## Density, mean nearest-neighbour distance and formation energy computed for a set of crystals of space group Cmcm

The values of density, mean nearest-neighbour distance and formation energy shown here for 10 crystals of space group Cmcm were obtained from calculations with MACE-MPA-0, run in MACE. The mean atomic mass depends only on the formula of a crystal and is therefore not part of the calculated results.

```json
[
  {"crystal": "SrSn4", "density (g/cm³)": 6.367, "mean nearest-neighbour distance (Å)": 3.2048, "formation energy (eV/atom)": -0.33, "mean atomic mass (u)": 112.5},
  {"crystal": "ZrCu", "density (g/cm³)": 7.228, "mean nearest-neighbour distance (Å)": 2.6821, "formation energy (eV/atom)": -0.14, "mean atomic mass (u)": 77.4},
  {"crystal": "NaCu2Br3", "density (g/cm³)": 3.947, "mean nearest-neighbour distance (Å)": 2.6042, "formation energy (eV/atom)": -0.78, "mean atomic mass (u)": 65.0},
  {"crystal": "Cs2PbO3", "density (g/cm³)": 6.145, "mean nearest-neighbour distance (Å)": 2.4292, "formation energy (eV/atom)": -1.34, "mean atomic mass (u)": 86.8},
  {"crystal": "CoRu", "density (g/cm³)": 10.749, "mean nearest-neighbour distance (Å)": 2.4257, "formation energy (eV/atom)": 0.15, "mean atomic mass (u)": 80.0},
  {"crystal": "Rb2PbO3", "density (g/cm³)": 5.534, "mean nearest-neighbour distance (Å)": 2.3607, "formation energy (eV/atom)": -1.34, "mean atomic mass (u)": 71.0},
  {"crystal": "K2PbO3", "density (g/cm³)": 4.681, "mean nearest-neighbour distance (Å)": 2.2912, "formation energy (eV/atom)": -1.37, "mean atomic mass (u)": 55.6},
  {"crystal": "SrZrO3", "density (g/cm³)": 5.229, "mean nearest-neighbour distance (Å)": 2.2196, "formation energy (eV/atom)": -3.40, "mean atomic mass (u)": 45.4},
  {"crystal": "TaNb2N3", "density (g/cm³)": 10.432, "mean nearest-neighbour distance (Å)": 2.2060, "formation energy (eV/atom)": -1.10, "mean atomic mass (u)": 68.1},
  {"crystal": "BiPO4", "density (g/cm³)": 6.079, "mean nearest-neighbour distance (Å)": 1.6945, "formation energy (eV/atom)": -2.14, "mean atomic mass (u)": 50.7}
]
```

On the whole, formation energy and mean atomic mass rise together in this table: where the formation energy is higher, the mean atomic mass is mostly higher too. A departure from this pattern is seen for NaCu2Br3 and Cs2PbO3. Their formation energies are -0.78 eV/atom and -1.34 eV/atom, so NaCu2Br3 has the higher formation energy, but the mean atomic masses are 65.0 u and 86.8 u, so the mean atomic mass of NaCu2Br3 is lower. The mean formation energy is -1.92 eV/atom for the 5 crystals that contain oxygen and -0.44 eV/atom for all other entries. The formation energy ranges from -3.40 eV/atom for SrZrO3 to 0.15 eV/atom for CoRu.